## Computed values of band gaps for crystals of three elements

The table below contains 12 crystals of three elements, together with their band gaps as calculated in VASP with r2SCAN0. All calculations use crystal structures that had previously been relaxed with r2SCAN. The mean atomic mass is not a result of the calculations, but follows directly from the formula.

| crystal | structure | band gap (eV) | mean atomic mass (u) |
|---|---|---|---|
| SrAl2P2 | P6_3/mmc | 1.457 | 40.71 |
| Zn3Te2S | P3m1 | 2.342 | 80.57 |
| TaVO5 | P2/m | 2.555 | 44.56 |
| CuInS2 | I-42d | 2.077 | 60.62 |
| AlIn2N3 | P3m1 | 2.339 | 49.77 |
| B2PN | R3m | 1.992 | 16.65 |
| In2BN3 | P3m1 | 2.130 | 47.08 |
| NaTlSe2 | R-3m | 1.609 | 96.33 |
| InAlN2 | I-42d | 3.515 | 42.45 |
| Ti3Bi4O12 | I4/mmm | 3.940 | 61.66 |
| Si4Ge5Sn | Imm2 | 1.619 | 59.42 |
| Al3InO6 | R-3 | 6.816 | 29.18 |

The largest band gap in the table belongs to Al3InO6, at 6.816 eV, and the smallest to SrAl2P2, at 1.457 eV. No clear connection between the mean atomic mass and the band gap can be seen among these crystals. Among the crystals listed, 3 contain oxygen. Their mean band gap is 4.437 eV, compared with 2.120 eV for the rest.